Calculations with RPBE in PySCF gave the band gaps of the 6 crystals that contain strontium in this table. The structures had been relaxed beforehand with a different method, r2SCAN. The mean atomic mass follows directly from the formula and is not a calculated value.

| crystal | structure | mean atomic mass (u) | band gap (eV) |
|---|---|---|---|
| SrSnSe3 | P6_3mc | 89 | 0.00 |
| SrSnS3 | P6_3mc | 61 | 0.26 |
| SrTiAl2O6 | R32 | 29 | 1.89 |
| SrSnO3 | P6_3mc | 51 | 2.54 |
| SrSe | rock salt | 83 | 2.65 |
| BaSrHf2O6 | Fm-3m | 68 | 3.76 |

In this table, band gap and mean atomic mass show no clear relation. Across SrSnO3 2.54 eV, SrSnS3 0.26 eV, SrSnSe3 0.00 eV, where one element moves down its group, the band gap drops step by step.